Films that contain arsenic: calculated ionisation energy, minimum direct gap and electron affinity

We report the ionisation energy, minimum direct gap and electron affinity of 11 films that contain arsenic. All values were obtained from HSE03 calculations performed with VASP 6.6.1. All calculations were performed on structures previously relaxed at the PBE level.

| crystal | crystal structure | film | ionisation energy (eV) | minimum direct gap (eV) | electron affinity (eV) |
|---|---|---|---|---|---|
| RbAsF6(11-20) | R-3 | 11.7 Å | 11.003 | 7.0 | 4.0 |
| Mg2As2O7(110) | C2/m | 15.5 Å | 8.738 | 4.8 | 3.9 |
| Al5As3P2(11-20) | R3m | 8.0 Å | 5.864 | 2.0 | 4.1 |
| Al2AsP(11-20) | R3m | 9.9 Å | 5.843 | 1.7 | 4.5 |
| GaInAs2(11-20) | P3m1 | 4.2 Å | 5.741 | 2.2 | 3.5 |
| AlAs(10-10) | wurtzite | 7.0 Å | 5.727 | 2.2 | 3.6 |
| Al2In2AsP3(11-20) | – | 8 Å, As at the surface | 5.709 | 2.2 | 3.8 |
| In2AsP(11-20) | P3m1 | 6.4 Å | 5.630 | 1.8 | 4.0 |
| In3AsP2(100) | I-4m2 | 4.3 Å | 5.535 | 2.2 | 3.4 |
| AlBSbAs(11-20) | R3m | 7.8 Å | 5.312 | 1.4 | 4.2 |
| GaIn2SbAs2(010) | Imm2 | 13.1 Å | 4.828 | 0.9 | 3.9 |

Among the crystals considered, RbAsF6(11-20) has the highest ionisation energy (11.003 eV), while GaIn2SbAs2(010) has the lowest (4.828 eV). In general, the minimum direct gap is larger where the ionisation energy is higher, although the relation is not strict.

One departure from the trend concerns Al2AsP(11-20) and In3AsP2(100): the ionisation energy of Al2AsP(11-20) is higher (5.843 eV versus 5.535 eV), yet its minimum direct gap (1.7 eV) is smaller than that of In3AsP2(100) (2.2 eV). For the 5 entries that contain indium, the mean ionisation energy amounts to 5.489 eV, as against 7.081 eV for the rest.